**Results table: mean nearest-neighbour distance and maximum atomic spin moment of crystals that contain hafnium**

The table below lists the mean nearest-neighbour distance and maximum atomic spin moment of 7 crystals that contain hafnium, calculated with PBE in the unnamed code. The mean atomic mass is not a calculated result. It follows directly from the formula.

| crystal | structure | mean nearest-neighbour distance (Å) | max. spin moment of an atom (μB) | mean atomic mass (u) |
|---|---|---|---|---|
| Hf2Ti2VSi3 | Pm | 2.5484 | 0.46 | 73 |
| Sm2Hf2O7 | Fd-3m | 2.1470 | 4.97 | 70 |
| Nd2Hf2O7 | Fd-3m | 2.1535 | 2.89 | 69 |
| HfNbV2O8 | P2 | 1.9675 | 1.22 | 42 |
| HfVN2 | Ama2 | 2.1493 | 0.46 | 64 |
| HfCoNiSi2 | I-4m2 | 2.3835 | 0.52 | 70 |
| Hf2TiVN4 | P2/m | 2.1826 | 1.18 | 64 |

As a general tendency, a larger mean nearest-neighbour distance goes with a higher mean atomic mass in this table. Against the tendency, Hf2TiVN4 shows a larger mean nearest-neighbour distance than Sm2Hf2O7 (2.1826 Å vs. 2.1470 Å), while its mean atomic mass is lower (64 u vs. 70 u). At the top of the mean nearest-neighbour distance range sits Hf2Ti2VSi3 with 2.5484 Å. At the bottom is HfNbV2O8 with 1.9675 Å.

Not all of these crystals are known to be makeable. Calculations of this kind do not settle the question, and some exist only on paper.